This screening covers 9 films with (110) faces that contain oxygen. For each crystal, the ionisation energy and band gap were computed at the PBE level using GPAW.

```
crystal         crystal structure                     film  ionisation energy (eV)  band gap (eV)
SnPbO2(110)                  Imma                    5.9 Å                     4.3          1.175
Ba2ZnMoO6(110)              Fm-3m                    5.8 Å                     5.3          2.061
Mg5Zn2O7(110)                   –  10 Å, Zn at the surface                     5.6          1.150
Y2Si2O7(110)                 C2/m                   10.8 Å                     6.3          4.183
Ge2N2O(110)                     –    9 Å, N at the surface                     6.8          1.699
Sc2Si2O7(110)                C2/m                   10.2 Å                     7.2          4.069
BiVO4(110)               I4_1/amd                   10.5 Å                     7.7          2.525
NbBO4(110)               I4_1/amd                    6.7 Å                     7.8          2.713
SiCO4(110)                 C222_1                    4.5 Å                     8.5          6.388
```

Of all crystals listed, SiCO4(110) has the highest ionisation energy (8.5 eV). SnPbO2(110) has the lowest ionisation energy (4.3 eV). In this table, band gap and ionisation energy mostly rise together. A few crystals may depart from this. The trend does not hold for Y2Si2O7(110) and BiVO4(110). Y2Si2O7(110) has a larger band gap than BiVO4(110) (4.183 eV and 2.525 eV). Its ionisation energy of 6.3 eV is still lower than the 7.7 eV of BiVO4(110).